### Computed density and volume per atom for crystals of space group P6/mmm

I ran PBE calculations in VASP for 18 crystals of space group P6/mmm, and the table below gives the density and volume per atom that came out of them. I included the mean atomic mass, though it comes from the formula alone and not from the calculations. With PBE, volumes usually come out slightly larger than measured, which makes the densities slightly too low.

```
crystal  density (g/cm³)  volume per atom (Å³)  mean atomic mass (u)
KRu4                7.77                 18.95                 88.68
BaB5                4.96                 10.68                 31.90
Cu4O                5.84                 15.36                 54.04
TaAl2N3             7.74                  9.90                 46.16
OsO                13.75                 12.45                103.11
MoBi2              11.18                 25.44                171.30
CsMoPb4             9.12                 32.08                176.28
Ti2BN3              3.77                 10.91                 24.76
Li3AgB5             3.21                 10.51                 20.30
TiCo2               7.34                 12.49                 55.24
Mg3ZrN2             3.98                 13.36                 32.03
Ta5Si              14.59                 17.70                155.47
TiIn2               7.25                 21.20                 92.50
Al4Ir               4.51                 22.09                 60.03
W3C2               11.08                 17.25                115.11
AlBiO4              5.52                 15.04                 49.99
Ti4C                4.08                 16.57                 40.70
Ir3RuB2            15.18                 12.75                116.56
```

The mean atomic mass and the density broadly go together here, so that a higher mean atomic mass usually comes with a higher density. An example that does not follow the pattern is Al4Ir, whose mean atomic mass of 60.03 u exceeds the 46.16 u of TaAl2N3, while the density of Al4Ir (4.51 g/cm³) is lower than that of TaAl2N3 (7.74 g/cm³).

Al4Ir is the less dense of the two even though its atoms are heavier, because they take up more room, 22.09 Å³ per atom against 9.90 Å³ for TaAl2N3. Since density is the mean atomic mass divided by the volume per atom, this accounts for it entirely. CsMoPb4 and OsO go against it too, since CsMoPb4 has the higher mean atomic mass (176.28 u against 103.11 u) and yet its density is lower than that of OsO (9.12 g/cm³ against 13.75 g/cm³). Although the atoms of CsMoPb4 are heavier than those of OsO, CsMoPb4 is less dense. The reason is the volume per atom: 32.08 Å³ for CsMoPb4 against 12.45 Å³ for OsO. Density is mean atomic mass over volume per atom, so the extra room more than makes up for the heavier atoms. The density ranges from 3.21 g/cm³ for Li3AgB5 up to 15.18 g/cm³ for Ir3RuB2.